Surface energy and mean nearest-neighbour distance of films that contain indium

Below are the surface energy and mean nearest-neighbour distance of 9 films that contain indium. The values come from CHGNet 0.3.0 calculations done in the chgnet package, not from measurement.

```
crystal         crystal structure    film  surface energy (J/m²)  mean nearest-neighbour distance (Å)
Sc4AlInN6(010)               C2/m   4.7 Å                    1.5                                 2.12
InAlN2(11-20)                 R3m   4.9 Å                    0.9                                 1.91
In2O3(100)                   C2/m   5.8 Å                    0.6                                 2.11
AlInP2(11-20)                 R3m   4.0 Å                    0.4                                 2.38
LuInAu2(110)              Heusler   7.4 Å                    0.4                                 2.92
GaInP2(100)                Pmn2_1   6.0 Å                    0.3                                 2.39
ScInN2(110)                P4/mmm   9.1 Å                    0.3                                 2.20
In3SbP2(010)                 Imm2  12.9 Å                    0.2                                 2.59
K2InTl(110)                 F-43m  11.6 Å                   -0.1                                 3.21
```

In most cases, the crystal with the higher surface energy has the smaller mean nearest-neighbour distance. Compare LuInAu2(110) and GaInP2(100): LuInAu2(110) has a higher surface energy, 0.4 J/m² against 0.3 J/m², and still its mean nearest-neighbour distance of 2.92 Å is larger than the 2.39 Å of GaInP2(100). At the top of the range in mean nearest-neighbour distance sits K2InTl(110) with 3.21 Å, and at the bottom InAlN2(11-20) with 1.91 Å.